The mean nearest-neighbour distance, formation energy and minimum direct gap of crystals that contain lead

What follows is a table of 10 crystals that contain lead. For each, the mean nearest-neighbour distance, formation energy and minimum direct gap come from calculations with PBEsol, carried out in CP2K 2026.2.

| crystal | structure | mean nearest-neighbour distance (Å) | formation energy (eV/atom) | minimum direct gap (eV) |
|---|---|---|---|---|
| Pb2SbBr | P3m1 | 3.120 | −0.343 | 0.656 |
| Pb4TeSe2S | C2/m | 3.062 | −0.499 | 0.376 |
| Pb4TeSeS2 | P3m1 | 2.929 | −0.344 | 0.741 |
| HfPbO3 | cubic perovskite | 2.228 | −2.656 | 2.371 |
| YNbPb2O6 | P4/mmm | 2.193 | −2.175 | 0.967 |
| HfSnPb2O6 | I4mm | 2.160 | −2.026 | 2.558 |
| HfPbO3 | P4mm | 2.156 | −2.704 | 2.466 |
| Ti2SnPb3O9 | P4/mmm | 2.139 | −2.029 | 1.589 |
| ScTaPb2O6 | Pmm2 | 2.070 | −2.477 | 2.494 |
| HfTi2Pb3O9 | Pmm2 | 2.050 | −2.506 | 2.196 |

Crystals with a larger mean nearest-neighbour distance tend to have a smaller minimum direct gap. The tendency does not hold everywhere. Compared with HfTi2Pb3O9, HfSnPb2O6 has a larger mean nearest-neighbour distance (2.160 Å against 2.050 Å) but a larger minimum direct gap (2.558 eV against 2.196 eV). A further exception appears with HfPbO3 (cubic perovskite) and Ti2SnPb3O9. The mean nearest-neighbour distance of HfPbO3 (cubic perovskite) is larger, at 2.228 Å compared with 2.139 Å for Ti2SnPb3O9, but its minimum direct gap, 2.371 eV, is larger than that of Ti2SnPb3O9, which is 1.589 eV. Of all the crystals in the table, Pb2SbBr has the largest mean nearest-neighbour distance, at 3.120 Å, and HfTi2Pb3O9 has the smallest, at 2.050 Å.